Reading a table of gap between filled and empty levels, defect formation energy and maximum shift of a host atom for point defects in crystals that contain zinc

We calculated the gap between filled and empty levels, defect formation energy and maximum shift of a host atom of 8 point defects in crystals that contain zinc with PBE+D3(BJ), running the calculations in VASP 6.6.1. The table gathers the results.

```
crystal,crystal structure,defect,gap between filled and empty levels (eV),defect formation energy (eV),max. shift of a host atom (Å)
ZnI2O6,P3,"Li interstitial, cell of 28 atoms",0.00,-1.77,1.994
ZnSnSe2,R3m,"Zn-on-Sn antisite, cell of 28 atoms",0.62,0.19,0.158
ZnSe,zinc blende,"Li interstitial, cell of 33 atoms",0.00,0.48,0.067
Zn2NCl,P3m1,"Cl interstitial, +2% biaxial strain in the (0001) plane, cell of 37 atoms",0.16,0.53,2.284
ZnSiN2,R3m,"H interstitial, cell of 29 atoms",0.00,1.43,0.240
ZnPbTeSe,R3m,"Se vacancy, cell of 27 atoms",0.33,1.65,1.504
ZnCdP2S6,C2,"S interstitial, cell of 31 atoms",1.61,1.67,0.965
ZnO,rock salt,"H interstitial, cell of 33 atoms",0.00,1.95,0.266
```

Compare the Se vacancy in ZnPbTeSe and the S interstitial in ZnCdP2S6. Their defect formation energy is almost identical (1.65 eV and 1.67 eV), while their gap between filled and empty levels differs clearly (0.33 eV and 1.61 eV). Plotting gap between filled and empty levels against defect formation energy for these crystals would give no clear trend.

We treat the defects as neutral, and their energies are given for atoms exchanged with the pure elements.